Calculated band gaps for crystals of space group Pa-3

The band gaps given here for 10 crystals of space group Pa-3 were obtained by calculation, using LDA as implemented in GPAW 26.7.0. The geometries were not relaxed with the method used for the values here, but with PBE. Please keep in mind that the mean atomic mass follows from the formula alone and did not come out of the calculations.

<table>
<tr><th>crystal</th><th>band gap (eV)</th><th>mean atomic mass (u)</th></tr>
<tr><td>HgSe2</td><td>0.0</td><td>119.5</td></tr>
<tr><td>MnTe2</td><td>0.0</td><td>103.4</td></tr>
<tr><td>GaSb</td><td>0.0</td><td>95.7</td></tr>
<tr><td>ZnSe2</td><td>0.6</td><td>74.4</td></tr>
<tr><td>SnO2</td><td>0.5</td><td>50.2</td></tr>
<tr><td>MnS2</td><td>0.0</td><td>39.7</td></tr>
<tr><td>GeO2</td><td>0.6</td><td>34.9</td></tr>
<tr><td>TiO2</td><td>1.4</td><td>26.6</td></tr>
<tr><td>GaHO2</td><td>2.3</td><td>25.7</td></tr>
<tr><td>MgF2</td><td>6.3</td><td>20.8</td></tr>
</table>

There is a tendency, with some exceptions, for the mean atomic mass to be lower in crystals where the band gap is larger. Not every pair follows the trend. ZnSe2, whose band gap is larger than that of MnS2 (0.6 eV versus 0.0 eV), has a mean atomic mass of 74.4 u, which is higher than the 39.7 u found for MnS2.